Data set on point defects in crystals that contain arsenic: maximum shift of a host atom, maximum gap near the Fermi level and outward shift of the neighbours

The table below lists the maximum shift of a host atom, maximum gap near the Fermi level and outward shift of the neighbours of 15 point defects in crystals that contain arsenic, as calculated with LDA in CP2K 2026.2.

```
crystal      crystal structure                                                                       defect  max. shift of a host atom (Å)  max. gap near the Fermi level (eV)  mean outward shift of neighbours (Å)
Ga3AlAs4                  P3m1                                   Ga vacancy (site 3 of 3), cell of 31 atoms                           0.31                                0.46                                -0.242
Al3SbAs2                  P3m1                                  Al vacancy (next to 4 As), cell of 23 atoms                           0.24                                0.91                                -0.189
AlGa5Sb2As4                 Cm                                   Ga vacancy (site 4 of 5), cell of 23 atoms                           0.21                                0.29                                -0.178
Ga5InAs4P2                  Pm                                   Ga vacancy (site 3 of 5), cell of 23 atoms                           0.30                                0.34                                -0.223
Al5InAs6                  P3m1                            In-on-Al antisite (site 4 of 5), cell of 48 atoms                           0.15                                1.01                                 0.127
Al2In3As4P                 R3m                   P-on-As antisite (next to 1 Al and 3 In), cell of 30 atoms                           0.07                                0.46                                -0.061
Al3In3As5P                P3m1                            As-on-In antisite (site 3 of 3), cell of 36 atoms                           0.09                                0.64                                -0.002
Al4As3P                    R3m                             P-on-As antisite (site 1 of 3), cell of 32 atoms                           0.07                                1.35                                -0.052
Al8Sb3As2P3               P3m1                  Sb-on-Al antisite (next to 1 As and 3 Sb), cell of 48 atoms                           0.84                                0.51                                 0.289
AlIn4As4P                   Cm                            Al-on-In antisite (site 2 of 4), cell of 30 atoms                           0.14                                0.21                                -0.142
Ga2AsP                   P-4m2                                   Ga vacancy (next to 4 P), cell of 31 atoms                           0.17                                0.86                                -0.161
Al4AsP3                  I-42m  P-on-As antisite, −0.5% biaxial strain in the (001) plane, cell of 40 atoms                           0.06                                1.37                                -0.060
Al2Ga3Sb4As               Imm2                  Ga-on-Al antisite (next to 2 As and 2 Sb), cell of 50 atoms                           0.01                                0.35                                -0.003
Al2GaAsP2                 P3m1                                                 Ga vacancy, cell of 23 atoms                           0.25                                0.86                                -0.227
AlInAs2                  P-4m2          As vacancy, +2% biaxial strain in the (001) plane, cell of 31 atoms                           0.54                                0.80                                -0.127
```

Of the crystals listed, the P-on-As antisite in Al4AsP3 has the largest maximum gap near the Fermi level, 1.37 eV, and the Al-on-In antisite in AlIn4As4P has the smallest maximum gap near the Fermi level, 0.21 eV. When the outward shift of the neighbours is compared with the maximum gap near the Fermi level across the table, no systematic trend emerges.